# Computed band gap and lattice parameter b for crystals of space group Cmce

For 6 crystals of space group Cmce, the table gives the band gap and lattice parameter b as obtained from rVV10 calculations carried out with the unnamed code.

```
crystal  band gap (eV)  b (Å)
CuO               0.00  5.492
LiF2              0.00  4.053
SnO               1.35  5.316
Se2C              1.66  5.702
GeO               1.81  4.872
CO2               6.24  4.824
```

Knowing the band gap of a crystal in this table tells us little about its lattice parameter b.